Table of mean nearest-neighbour distance and formation energy for crystals of three elements

Below are the mean nearest-neighbour distance and formation energy of 8 crystals of three elements. They were calculated, not measured. The method was vdW-DF-C09, and the program was SIESTA. The mean atomic mass depends only on the formula. It is not an output of the calculations.

| crystal | structure | mean atomic mass (u) | mean nearest-neighbour distance (Å) | formation energy (eV/atom) |
|---|---|---|---|---|
| Cd3Te2Se | P-3m1 | 111.90 | 2.93 | -0.33 |
| HfTeS | P3m1 | 112.72 | 2.65 | -1.31 |
| Nb7MoN8 | Pmmm | 53.65 | 2.19 | -1.34 |
| LaGaO3 | cubic perovskite | 51.33 | 2.10 | -3.02 |
| Si3Sn4Pb | Cm | 95.79 | 2.65 | 0.21 |
| ScTaO4 | Pc | 48.32 | 2.00 | -3.50 |
| Mg10GaBi | C2 | 43.48 | 3.10 | -0.05 |
| YZrHf2 | P-6m2 | 134.28 | 3.13 | 0.08 |

Crystals with a higher formation energy mostly have a larger mean nearest-neighbour distance as well. Si3Sn4Pb does not fit this pattern when set beside Mg10GaBi. Its formation energy is higher, 0.21 eV/atom against -0.05 eV/atom. Its mean nearest-neighbour distance is smaller, 2.65 Å against 3.10 Å. The largest mean nearest-neighbour distance in the table belongs to YZrHf2, with 3.13 Å. The smallest belongs to ScTaO4, with 2.00 Å.